Work function, density of states near the Fermi level and surface energy of films that contain silver

This table gives work function, density of states near the Fermi level and surface energy for 6 films that contain silver. The values are not measured. They were calculated with PBE, using GPAW.

| crystal | crystal structure | film | work function (eV) | DOS within 0.2 eV of the Fermi level (states/eV per atom) | surface energy (J/m²) |
|---|---|---|---|---|---|
| AgPt(11-20) | WC type | 8.4 Å | 4.6 | 0.67 | 1.432 |
| CuAgO2(010) | C2/m | 5.7 Å | 5.8 | 0.66 | 1.006 |
| AgPb(110) | CsCl type | 15.5 Å | 4.0 | 0.47 | 0.409 |
| CuAg2Sn(010) | P2_1/m | 4.6 Å | 4.4 | 0.46 | 0.657 |
| Ca2Ag7(001) | Cmcm | 21.4 Å | 3.9 | 0.42 | 0.744 |
| Ag3Pd(100) | Pnnm | 7.5 Å | 4.6 | 0.35 | 0.904 |

Crystals with a larger work function mostly have a higher surface energy as well. This is a tendency, not a strict rule. Compare CuAgO2(010) and AgPt(11-20). CuAgO2(010) has the larger work function, 5.8 eV against 4.6 eV. Its surface energy, however, is lower: 1.006 J/m² against 1.432 J/m².